### Summary of mean nearest-neighbour distance, formation energy and density for crystals that contain cadmium

The table below lists the mean nearest-neighbour distance, formation energy and density of 10 crystals that contain cadmium, as calculated with MACE-MPA-0 in MACE 0.3.16.

| crystal | structure | mean nearest-neighbour distance (Å) | formation energy (eV/atom) | density (g/cm³) |
|---|---|---|---|---|
| Al2CdBi2 | Cmmm | 2.9188 | 0.230 | 7.040 |
| CdSn2Te2Se | P2_1/m | 3.0431 | -0.354 | 6.364 |
| CdCu2SiS4 | Ama2 | 2.2205 | -0.377 | 3.990 |
| ZnCdTeSe | I2_12_12_1 | 2.6080 | -0.566 | 5.364 |
| ZnCdCu8O10 | R-3m | 2.1373 | -0.654 | 7.046 |
| Zn2Cd2Se3S | Pm | 2.4851 | -0.675 | 4.999 |
| MgZnCd2S4 | Amm2 | 2.4452 | -0.846 | 3.646 |
| Cs2CdSe2O6 | R-3m | 2.0699 | -1.415 | 4.808 |
| ZnCd3Si2Ge2O12 | P1 | 1.9131 | -1.756 | 6.666 |
| ScAl2InCd2O8 | Pm | 2.0022 | -2.372 | 5.416 |

As a rule, though not without exceptions, the crystals with the higher formation energy are also those with the larger mean nearest-neighbour distance. One exception is CdCu2SiS4, compared with Zn2Cd2Se3S. Although the formation energy of CdCu2SiS4 is higher (-0.377 eV/atom against -0.675 eV/atom), its mean nearest-neighbour distance (2.2205 Å) is smaller than that of Zn2Cd2Se3S (2.4851 Å). Of the crystals in the table, CdSn2Te2Se has the largest mean nearest-neighbour distance, at 3.0431 Å, and ZnCd3Si2Ge2O12 has the smallest, at 1.9131 Å.